Calculated density and mean nearest-neighbour distance for crystals of space group P6_3/mmc that contain tin

The following table covers 14 crystals of space group P6_3/mmc that contain tin. It shows their calculated density and mean nearest-neighbour distance, obtained with PBEsol in GPAW. Unlike the other columns, the mean atomic mass was not computed. It is simply read off from the formula.

| crystal | mean atomic mass (u) | density (g/cm³) | mean nearest-neighbour distance (Å) |
|---|---|---|---|
| Ti3Sn | 66 | 6.289 | 2.882 |
| Ca2Sn | 66 | 3.786 | 3.233 |
| V3Sn | 68 | 7.479 | 2.589 |
| Na2CdSn | 69 | 4.327 | 3.075 |
| Mn3Sn | 71 | 8.866 | 2.501 |
| Ti2Sn | 71 | 6.725 | 2.732 |
| MnFeSn | 76 | 8.958 | 2.540 |
| Cu3Sn | 77 | 9.238 | 2.609 |
| Ni2Sn | 79 | 9.736 | 2.494 |
| LiInSn | 80 | 5.774 | 2.987 |
| TaSnS2 | 91 | 7.416 | 2.540 |
| Nb3Sn | 99 | 9.001 | 2.840 |
| SnTe | 123 | 5.252 | 3.077 |
| Ta3Sn | 165 | 14.902 | 2.845 |

Compare the columns for density and mean nearest-neighbour distance. Where the density is higher, the mean nearest-neighbour distance is mostly smaller. The tendency does not hold everywhere. Take Ta3Sn and TaSnS2. The density of Ta3Sn is 14.902 g/cm³ and that of TaSnS2 is 7.416 g/cm³, so Ta3Sn has the higher density. Even so, the mean nearest-neighbour distance of Ta3Sn is larger than that of TaSnS2, 2.845 Å compared with 2.540 Å. Another exception is Cu3Sn compared with Mn3Sn. Cu3Sn has the higher density, 9.238 g/cm³ against 8.866 g/cm³. Yet its mean nearest-neighbour distance is larger, 2.609 Å compared with 2.501 Å. The largest mean nearest-neighbour distance in this set belongs to Ca2Sn, and the smallest mean nearest-neighbour distance belongs to Ni2Sn. Their values are 3.233 Å and 2.494 Å. The series V3Sn 2.589 Å, Nb3Sn 2.840 Å, Ta3Sn 2.845 Å follows one element down its group. Step by step, the mean nearest-neighbour distance rises.